We calculated the minimum direct gaps of 6 crystals of four elements. The method was evGW@r2SCAN, and the program was VASP. Before these calculations, all structures had been relaxed with HSE06. Note one point about the mean atomic mass. It is taken from the formula, not calculated.

| crystal | structure | minimum direct gap (eV) | mean atomic mass (u) |
|---|---|---|---|
| Cd2Sn2AsP3 | C2 | 0.85 | 78.76 |
| Cd2Ge2AsP3 | C2 | 1.42 | 67.24 |
| Cd2Si2AsP3 | C2 | 1.86 | 56.10 |
| LaAlCu2O4 | C2/m | 3.09 | 44.62 |
| LaY2Sc3O9 | Cm | 5.94 | 39.71 |
| ScAlGa2O6 | C2/m | 4.49 | 30.74 |

LaY2Sc3O9 has the largest minimum direct gap in the table, 5.94 eV. Cd2Sn2AsP3 has the smallest, 0.85 eV. The minimum direct gap and the mean atomic mass tend to move in opposite ways. A larger minimum direct gap usually comes with a lower mean atomic mass. Among the departures from this tendency is LaY2Sc3O9. Its minimum direct gap of 5.94 eV exceeds the 4.49 eV of ScAlGa2O6, whereas its mean atomic mass (39.71 u) is higher than the 30.74 u found for ScAlGa2O6. In the series Cd2Si2AsP3 1.86 eV, Cd2Ge2AsP3 1.42 eV, Cd2Sn2AsP3 0.85 eV, one element moves down its group. The minimum direct gap falls at each step.

These calculations do not show whether all of these crystals can be made. Some of them exist only on paper.